So far, 8 crystals of space group R-3 have been calculated with PBEsol in Quantum ESPRESSO 7.5, and their minimum direct gaps are listed in the table. Only the mean atomic mass does not come from the calculations, since it follows directly from the formula.

| crystal | mean atomic mass (u) | minimum direct gap (eV) |
|---|---|---|
| YCu3Se3 | 73.78 | 0.94 |
| AgSbS2 | 73.44 | 0.78 |
| SICl | 64.80 | 1.49 |
| AgAsS2 | 61.73 | 1.19 |
| AgPS2 | 50.74 | 1.63 |
| Na2MoSnO6 | 35.66 | 2.53 |
| AlCuC2O6 | 21.05 | 1.42 |
| Li8TiO6 | 13.29 | 3.61 |

Among these crystals, Li8TiO6 has the largest minimum direct gap (3.61 eV) and AgSbS2 the smallest (0.78 eV). In general, the mean atomic mass is lower where the minimum direct gap is larger, with some exceptions. Against this trend, AgPS2 has a larger minimum direct gap than AlCuC2O6 (1.63 eV and 1.42 eV), but its mean atomic mass of 50.74 u is higher than the 21.05 u of AlCuC2O6. With one element moving down its group, the minimum direct gap falls throughout: AgPS2 1.63 eV, AgAsS2 1.19 eV, AgSbS2 0.78 eV.